### Maximum zone-centre phonon frequencies without LO shift, calculated for crystals that contain oxygen

This brief covers 11 crystals that contain oxygen. Their maximum zone-centre phonon frequencies without LO shift were calculated with r2SCAN+rVV10, run in the unnamed code. Unlike the other columns, the mean atomic mass comes from the formula alone.

```
crystal	max. phonon at Γ, no LO shift (cm⁻¹)	mean atomic mass (u)
SrHfAl2O6 (P4/mmm)	870.6	42
HfO2 (CdI2 type)	569.2	70
Sr2HfPbO6 (Fm-3m)	829.6	66
Ba2ZrTiO6 (Amm2)	718.0	51
AsPO4 (Pnma)	1262.3	28
ZnWO4 (I4_1/a)	897.3	52
HgPb3O4 (P4/mmm)	390.2	111
Cu4SeO (P-43m)	607.2	58
In2Ge2O7 (C2/m)	1025.0	44
InOF (Fddd)	620.3	50
NbAlO4 (Pbcn)	863.8	31
```

The mean atomic mass and the maximum zone-centre phonon frequency without LO shift broadly run in opposite directions: crystals with a higher mean atomic mass generally have a lower maximum zone-centre phonon frequency without LO shift. Compare Sr2HfPbO6 with InOF: the mean atomic mass is 66 u against 50 u, so higher for Sr2HfPbO6, while the maximum zone-centre phonon frequency without LO shift of Sr2HfPbO6 is higher, 829.6 cm⁻¹ against 620.3 cm⁻¹. AsPO4 has the highest maximum zone-centre phonon frequency without LO shift (1262.3 cm⁻¹), while HgPb3O4 has the lowest maximum zone-centre phonon frequency without LO shift (390.2 cm⁻¹).